**Density of states near the Fermi level, defect formation energy and maximum shift of a host atom across point defects in crystals that contain gold**

The table lists density of states near the Fermi level, defect formation energy and maximum shift of a host atom for 9 point defects in crystals that contain gold, all computed with r2SCAN in VASP.

| crystal | crystal structure | defect | DOS within 0.4 eV of the Fermi level (states/eV per atom) | defect formation energy (eV) | max. shift of a host atom (Å) |
|---|---|---|---|---|---|
| HfAu2 | I4/mmm | Au vacancy, cell of 26 atoms | 0.46 | 0.49 | 0.16 |
| Li2CdAu | Heusler | Cd-on-Au antisite, cell of 32 atoms | 0.28 | 0.90 | 0.07 |
| Li2AuGe | F-43m | Au-on-Li antisite (next to 4 Ge and 4 Li), cell of 32 atoms | 0.22 | 1.22 | 0.08 |
| Ti3Au | Pm-3n | H interstitial, cell of 33 atoms | 0.93 | -0.68 | 0.06 |
| ScAuGe | P6_3mc | Au-on-Sc antisite, cell of 36 atoms | 0.21 | 3.20 | 0.12 |
| AuPd | R-3m | H interstitial, cell of 33 atoms | 0.53 | -0.16 | 0.07 |
| Cu3Au | Cu3Au type | Cu-on-Au antisite, cell of 32 atoms | 0.29 | 0.17 | 0.06 |
| Ga2InAu2 | P6_3/mmc | B interstitial, cell of 31 atoms | 0.30 | 2.57 | 0.73 |
| Al2Au | antifluorite | Al vacancy, cell of 23 atoms | 0.33 | 1.10 | 0.05 |

A higher density of states near the Fermi level usually goes with a lower defect formation energy. Compare the B interstitial in Ga2InAu2 and the Cd-on-Au antisite in Li2CdAu: the density of states near the Fermi level of the B interstitial in Ga2InAu2 is higher (0.30 states/eV per atom against 0.28 states/eV per atom), while its defect formation energy is higher (2.57 eV against 0.90 eV). The highest density of states near the Fermi level belongs to the H interstitial in Ti3Au (0.93 states/eV per atom) and the lowest to the Au-on-Sc antisite in ScAuGe (0.21 states/eV per atom). Energies refer to neutral defects, and the pure elements serve as the reservoir for exchanged atoms.